**Calculated Poisson's ratio and density of crystals that contain oxygen**

For 19 crystals that contain oxygen, the table gives the Poisson's ratio and density. The calculations used SevenNet-l3i5 as implemented in SevenNet.

| crystal | structure | Poisson's ratio | density (g/cm³) |
|---|---|---|---|
| LaGd2YO6 | P3m1 | 0.3775 | 7.12 |
| K2TaBiO6 | Fm-3m | 0.2212 | 6.66 |
| ZrHfO4 | C2/m | 0.3917 | 6.36 |
| MgCdO2 | P4/mmm | 0.3102 | 5.83 |
| Cs2TaNbO6 | Pmm2 | 0.2982 | 5.60 |
| BaSrZrTiO6 | F-43m | 0.2844 | 5.52 |
| SrZnTeO | Cmcm | 0.2929 | 5.48 |
| Mg2ZnSnO4 | Cmmm | 0.3877 | 5.25 |
| LaTiAsO6 | P312 | 0.3273 | 5.10 |
| Al3InO6 | R3 | 0.2770 | 4.98 |
| NaZr2BiO6 | C2/m | 0.2154 | 4.95 |
| Sc4Se3O3 | R32 | 0.3766 | 4.41 |
| Mg4SiGe2SnO12 | P1 | 0.3043 | 4.22 |
| Cd2ClOF | Cmme | 0.4152 | 4.07 |
| ScTaO4 | Pmn2_1 | 0.3963 | 4.03 |
| SnSiO4 | C222_1 | -0.0774 | 3.33 |
| TiNbO4 | Imm2 | 0.4043 | 3.05 |
| RbO3 | I4/mcm | 0.2837 | 2.77 |
| Li6AsPO8 | P23 | 0.2577 | 2.76 |

The Poisson's ratio and the density show no clear relation in this table.